### Screening of point defects in crystals that contain gallium by outward shift of the neighbours, maximum shift of a host atom and defect formation energy

This table brings together the outward shift of the neighbours, maximum shift of a host atom and defect formation energy of 11 point defects in crystals that contain gallium. The numbers come from calculations with r2SCAN+D4 in the unnamed plane-wave code.

```
crystal      crystal structure                                             defect  mean outward shift of neighbours (Å)  max. shift of a host atom (Å)  defect formation energy (eV)
Ga4In3As2P5                 Cm          P vacancy (site 3 of 5), cell of 27 atoms                                 -0.19                           0.47                           3.0
Ga2InAu2              P6_3/mmc                       Au vacancy, cell of 29 atoms                                 -0.18                           0.32                           1.5
NaLiGa8                   C2/m         Ga vacancy (site 4 of 4), cell of 29 atoms                                 -0.12                           0.27                           0.9
AlGa3In2N6                P3m1  Al-on-In antisite (site 2 of 2), cell of 36 atoms                                 -0.21                           0.24                          -3.6
Al3GaP4                  P-43m                        P vacancy, cell of 31 atoms                                 -0.18                           0.21                           4.7
Zn3Ga2Se6                   R3         Ga vacancy (site 1 of 2), cell of 43 atoms                                 -0.17                           0.19                           4.6
Ga3InS4                   P3m1          S vacancy (site 3 of 4), cell of 31 atoms                                 -0.14                           0.14                           3.6
Ga4P3N                   P-4m2          P vacancy (site 1 of 2), cell of 31 atoms                                 -0.13                           0.13                           3.5
Ga5InN6                   P3m1          N vacancy (site 5 of 6), cell of 47 atoms                                 -0.04                           0.13                           4.0
AlGaO3                     R3c                Al-on-Ga antisite, cell of 40 atoms                                 -0.05                           0.07                          -3.0
Ga8Se5S3                  P3m1   Se-on-S antisite (site 1 of 3), cell of 48 atoms                                  0.06                           0.06                           0.2
```

The defect formation energy spans from -3.6 eV for the Al-on-In antisite in AlGa3In2N6 up to 4.7 eV for the P vacancy in Al3GaP4. Sorting by outward shift of the neighbours leaves the defect formation energy without a clear pattern. The mean defect formation energy is -0.6 eV among the 3 crystals that contain aluminium and 2.7 eV among the rest. All defects here are neutral. Their energies are for atoms exchanged with the pure elements.